### Calculated mean nearest-neighbour distances of crystals of space group P-6m2 that contain carbon

We calculated the mean nearest-neighbour distances for 11 crystals of space group P-6m2 that contain carbon using GFN1-xTB in tblite 0.8.0, and the results are gathered in the table. The mean atomic mass column is derived from the formula and is not a computed property.

```
crystal,mean atomic mass (u),mean nearest-neighbour distance (Å)
SiC11,13.4,1.525
Ge3C,57.5,2.144
GeC7,19.6,1.604
PbC11,28.3,1.694
GeC,42.3,1.806
SnC11,20.9,1.631
SiC7,14.0,1.568
GeC11,17.1,1.555
GeC3,27.2,1.717
SiC3,16.0,1.674
SiC,20.0,1.799
```

The largest mean nearest-neighbour distance in the table belongs to Ge3C, at 2.144 Å. At the other end, SiC11 has the smallest mean nearest-neighbour distance, at 1.525 Å. The mean nearest-neighbour distance mostly follows the mean atomic mass. Crystals whose mean atomic mass is higher generally show a larger mean nearest-neighbour distance. GeC7 runs against this trend. Its mean atomic mass is higher than that of SiC3 (19.6 u against 16.0 u), yet its mean nearest-neighbour distance is smaller (1.604 Å against 1.674 Å). In SiC11 1.525 Å, GeC11 1.555 Å, SnC11 1.631 Å, PbC11 1.694 Å, a single element moves down its group from one entry to the next, and each step brings a rise in the mean nearest-neighbour distance.